We start with a table of 12 crystals of space group Pna2_1 that contain oxygen. Its columns show the formation energy, band gap, lattice parameter b and lattice parameter a, each calculated with VASP at the PBEsol level.

\begin{tabular}{lrrrr}
\hline
crystal & formation energy (eV/atom) & band gap (eV) & b (Å) & a (Å) \\
\hline
SiO2 & -2.8850 & 5.7 & 7.069 & 5.1034 \\
LiAlO2 & -2.8008 & 4.9 & 6.280 & 5.2741 \\
LiNbO3 & -2.6532 & 3.1 & 5.138 & 5.3805 \\
CdTiO3 & -2.3392 & 2.4 & 5.295 & 5.4214 \\
NbPO4 & -2.2101 & 2.2 & 4.932 & 5.3964 \\
NbAsO4 & -2.1204 & 2.8 & 4.893 & 5.4339 \\
MgZnO2 & -2.1056 & 2.1 & 6.497 & 5.6535 \\
LiGaO2 & -2.1044 & 3.3 & 6.370 & 5.4008 \\
AlCuO2 & -1.9468 & 0.6 & 6.326 & 5.2098 \\
AlAgO2 & -1.9216 & 0.8 & 6.894 & 5.3509 \\
SbO2 & -1.4874 & 2.0 & 4.841 & 5.4696 \\
GaCuO2 & -1.2437 & 0.2 & 6.446 & 5.3322 \\
\hline
\end{tabular}

The formation energy ranges from -2.8850 eV/atom for SiO2 up to -1.2437 eV/atom for GaCuO2. In most cases, a crystal whose band gap is larger has a lower formation energy.

Compare LiGaO2 with CdTiO3. Although LiGaO2 has the larger band gap of the two (3.3 eV and 2.4 eV), its formation energy of -2.1044 eV/atom is higher than the -2.3392 eV/atom of CdTiO3. The mean formation energy is -2.5195 eV/atom for the 3 crystals that contain lithium, and -2.0289 eV/atom for those that do not.